# Computed transverse speed of sound and mean nearest-neighbour distance of crystals of space group C2

We report the transverse speed of sound and mean nearest-neighbour distance of 12 crystals of space group C2. All values were computed with Stillinger-Weber in LAMMPS 22 Jul 2025.

```
crystal	transverse speed of sound (km/s)	mean nearest-neighbour distance (Å)
Hg6TeSe3S2	1.55	2.59
CdHg5Te2Se2S2	1.56	2.62
Cd2Hg3Te4Se	1.56	2.72
ZnCd4Hg3Te8	1.64	2.75
Hg6TeS5	1.67	2.56
Cd4Hg2Te4SeS	1.78	2.69
Zn4Hg2Te4SeS	1.80	2.55
Zn2Cd4Te4SeS	2.03	2.61
Zn2Cd4Te3S3	2.30	2.53
Zn4Te2SeS	2.51	2.47
Zn6TeSe3S2	2.58	2.42
Cd6TeS5	2.67	2.55
```

We observe an inverse trend between the mean nearest-neighbour distance and the transverse speed of sound. Exceptions may occur. An exception appears for ZnCd4Hg3Te8 and Hg6TeSe3S2. Their mean nearest-neighbour distances are 2.75 Å and 2.59 Å, so the mean nearest-neighbour distance of ZnCd4Hg3Te8 is larger. Their transverse speeds of sound are 1.64 km/s and 1.55 km/s, so the transverse speed of sound of ZnCd4Hg3Te8 is higher. Averaged over the 7 crystals that contain mercury, the transverse speed of sound is 1.65 km/s. The other crystals give a mean of 2.42 km/s. At 2.67 km/s, Cd6TeS5 shows the highest transverse speed of sound of the set. Hg6TeSe3S2 shows the lowest, with 1.55 km/s.